Below we give the formation energy, density and mean nearest-neighbour distance for 9 crystals of space group P-4m2, as calculated with SevenNet-l3i5 in SevenNet.

| crystal | formation energy (eV/atom) | density (g/cm³) | mean nearest-neighbour distance (Å) |
|---|---|---|---|
| ZrTiSi2O8 | -2.9361 | 2.0 | 1.677 |
| MgZn5O6 | -1.6308 | 5.0 | 2.000 |
| GaBP2 | -0.2695 | 3.9 | 2.065 |
| ZrHf3O8 | -3.4499 | 9.2 | 2.071 |
| Zr3HfO8 | -3.3532 | 6.9 | 2.086 |
| Ga4BiN3 | -0.1264 | 7.0 | 2.107 |
| Ba3Na2SrLi2H12 | -0.3983 | 3.5 | 2.131 |
| RbMnCuN2 | -0.0238 | 4.7 | 2.168 |
| Au8GePb3 | -0.0176 | 14.4 | 2.964 |

The mean nearest-neighbour distance and the formation energy follow a common trend: where the mean nearest-neighbour distance is larger, the formation energy is usually higher too. ZrHf3O8 and ZrTiSi2O8 illustrate a departure: the mean nearest-neighbour distance is 2.071 Å for ZrHf3O8 and 1.677 Å for ZrTiSi2O8, but the formation energy of ZrHf3O8 (-3.4499 eV/atom) is lower than that of ZrTiSi2O8 (-2.9361 eV/atom). The 3 crystals that contain zirconium have a mean formation energy of -3.2464 eV/atom, and the remaining ones a mean formation energy of -0.4111 eV/atom. Of all entries, Au8GePb3 shows the highest formation energy, at -0.0176 eV/atom, while ZrHf3O8 shows the lowest formation energy, at -3.4499 eV/atom.